## Crystals of three elements: calculated volume per atom and formation energy

For 11 crystals of three elements, the volume per atom and formation energy were computed with SevenNet-l3i5. The program used was SevenNet. The table summarises the results. The mean atomic mass is included for comparison. It is fixed by the formula and is not a computed result.

| crystal | mean atomic mass (u) | volume per atom (Å³) | formation energy (eV/atom) |
|---|---|---|---|
| MgZnO2 (Pmm2) | 30.42 | 12.332 | -2.02 |
| Cs3HoBr6 (Fm-3m) | 104.31 | 47.671 | -1.94 |
| HfTi2N3 (P2/m) | 52.71 | 10.378 | -1.76 |
| Y2AlN3 (R3) | 41.14 | 15.429 | -1.37 |
| ScGaN2 (Pmc2_1) | 35.67 | 13.188 | -1.05 |
| NaLiSe2 (P3m1) | 46.97 | 22.972 | -0.84 |
| HfTiSi2 (Pmc2_1) | 70.63 | 16.195 | -0.79 |
| NiPdGe2 (P2_1/m) | 77.59 | 15.256 | -0.37 |
| MnCrB8 (P2/m) | 19.34 | 7.343 | -0.29 |
| Cu3Pd3Sn2 (R-3m) | 93.41 | 15.754 | -0.24 |
| ZnNiCu2 (P4/mmm) | 62.79 | 11.919 | -0.13 |

In this table, formation energy and mean atomic mass show no clear relation to each other. The formation energy ranges from -2.02 eV/atom for MgZnO2 to -0.13 eV/atom for ZnNiCu2.